Summary of Poisson's ratio and band gap for crystals of space group R32

The table below lists the Poisson's ratio and band gap of 8 crystals of space group R32. All values were calculated with PBEsol in VASP.

```
crystal     Poisson's ratio  band gap (eV)
TaV2N3                 0.21          0.000
TaMo2N3                0.27          0.000
Ta3Al2W3               0.31          0.000
Ti3Al2W3               0.33          0.000
GaInS3                 0.36          0.386
Mg6P3Br2Cl             0.36          0.883
Mg6AsP2Br3             0.37          0.680
ZrCdO3                 0.38          2.429
```

In most cases, a higher Poisson's ratio goes together with a larger band gap. One exception: Mg6AsP2Br3 has a higher Poisson's ratio than Mg6P3Br2Cl (0.37 against 0.36), while the band gap of Mg6AsP2Br3 is smaller (0.680 eV against 0.883 eV). The 3 crystals that contain tantalum have a mean band gap of 0.000 eV. For the others, the mean is 0.876 eV.